Crystals of space group Pmm2 and their calculated maximum zone-centre phonon frequency without LO shift, mean nearest-neighbour distance and minimum optical phonon frequency

Using CP2K with PBE, we computed the maximum zone-centre phonon frequency without LO shift, mean nearest-neighbour distance and minimum optical phonon frequency of 12 crystals of space group Pmm2, and the table reports the results.

| crystal | max. phonon at Γ, no LO shift (cm⁻¹) | mean nearest-neighbour distance (Å) | min. optical phonon at Γ (cm⁻¹) |
|---|---|---|---|
| Zr2HfNbS8 | 375.96 | 2.53 | -103.01 |
| CaGeCS | 598.90 | 2.22 | 88.66 |
| YCuTeO | 416.03 | 2.30 | -67.70 |
| ZnSiSbP | 397.10 | 2.42 | -84.46 |
| MoGeSnC | 580.88 | 2.19 | 20.48 |
| PtIrWMo | 235.75 | 2.75 | 104.78 |
| Sn2TeN | 283.13 | 2.62 | -130.33 |
| AlInSbN | 697.50 | 2.21 | 77.73 |
| ZnPbSbP | 261.66 | 2.57 | -78.52 |
| CsAlTeS | 386.33 | 2.68 | 35.17 |
| Si2GeSn | 431.47 | 2.48 | 80.43 |
| LiScTeS | 385.93 | 2.52 | 75.85 |

Among these crystals, PtIrWMo has the largest mean nearest-neighbour distance, 2.75 Å, and MoGeSnC the smallest, 2.19 Å. A larger mean nearest-neighbour distance is mostly accompanied by a lower maximum zone-centre phonon frequency without LO shift in this set, though not in every case. CsAlTeS runs against this trend. Its mean nearest-neighbour distance is larger than that of Zr2HfNbS8 (2.68 Å against 2.53 Å), yet its maximum zone-centre phonon frequency without LO shift is higher (386.33 cm⁻¹ against 375.96 cm⁻¹). The phonon frequencies listed here follow the usual convention, in which imaginary values are reported as negative numbers. A structure with such a frequency is not stable in this form.